## Computed Young's modulus, bulk modulus and formation energy of crystals of space group C2

The table lists 8 crystals of space group C2. For each, it gives the Young's modulus, bulk modulus and formation energy. The values were calculated with PBE+D3(BJ) in the unnamed code.

| crystal | Young's modulus (GPa) | bulk modulus (GPa) | formation energy (eV/atom) |
|---|---|---|---|
| P4S3O3 | 30.0 | 21 | −0.7707 |
| SeS2 | 28.6 | 18 | −0.0486 |
| Li3AlGa2S6 | 49.9 | 28 | −1.0186 |
| LuYCl6 | 15.1 | 12 | −2.4009 |
| Sb4S3O3 | 23.8 | 17 | −0.7367 |
| Li3Al2GaS6 | 50.2 | 29 | −1.0967 |
| As4S3O3 | 22.5 | 18 | −0.6210 |
| SeS5 | 24.1 | 17 | −0.0639 |

SeS2 had the highest formation energy in the table, −0.0486 eV/atom. LuYCl6 had the lowest, −2.4009 eV/atom. We looked for a link between bulk modulus and formation energy. The table showed none that was clear. Consider P4S3O3 −0.7707 eV/atom, As4S3O3 −0.6210 eV/atom, Sb4S3O3 −0.7367 eV/atom. Only one element changed, moving down a group. The formation energy rose at some steps and fell at others.